## Calculated maximum shift of a host atom, defect formation energy, outward shift of the neighbours and gap between filled and empty levels for point defects in crystals that contain oxygen

The maximum shift of a host atom, defect formation energy, outward shift of the neighbours and gap between filled and empty levels of 9 point defects in crystals that contain oxygen were calculated with PBE, using the unnamed plane-wave code, and are given in the table.

```
crystal     crystal structure                                                    defect  max. shift of a host atom (Å)  defect formation energy (eV)  mean outward shift of neighbours (Å)  gap between filled and empty levels (eV)
ScAlGa6O12                 P1         Sc-on-Ga antisite (site 1 of 6), cell of 40 atoms                            0.1                         −4.21                                  0.08                                      2.76
MgCdSn2O6                  R3                       Cd-on-Mg antisite, cell of 40 atoms                            0.2                          3.48                                  0.11                                      1.53
SiGe3O8                  P2/m                 O vacancy (site 4 of 4), cell of 47 atoms                            0.2                          4.09                                  0.00                                      2.04
YAlO3                    Pnma                              Al vacancy, cell of 39 atoms                            0.2                         11.75                                  0.15                                      0.00
LaAgO2               P6_3/mmc                              Ag vacancy, cell of 31 atoms                            0.2                          1.74                                  0.20                                      0.00
KBrO3                     R3m                               O vacancy, cell of 44 atoms                            0.3                          0.78                                 −0.21                                      2.53
CaCrO4               I4_1/amd                       Cr-on-Ca antisite, cell of 36 atoms                            0.4                          4.75                                 −0.02                                      0.40
WMoO6                    P4mm                O vacancy (next to 1 Mo), cell of 31 atoms                            0.5                          2.87                                  0.53                                      0.00
Si2GeSnO8                Cmmm  O vacancy (next to 1 O, 2 Si and 1 Sn), cell of 23 atoms                            0.8                          3.42                                 −0.22                                      2.37
```

A larger gap between filled and empty levels generally goes with a smaller outward shift of the neighbours here, though not in every case. One exception: the gap between filled and empty levels of the Sc-on-Ga antisite in ScAlGa6O12 is larger than that of the Cr-on-Ca antisite in CaCrO4, 2.76 eV against 0.40 eV, yet its outward shift of the neighbours, 0.08 Å, is larger than −0.02 Å. All defects are neutral, with energies referred to atoms exchanged with the pure elements.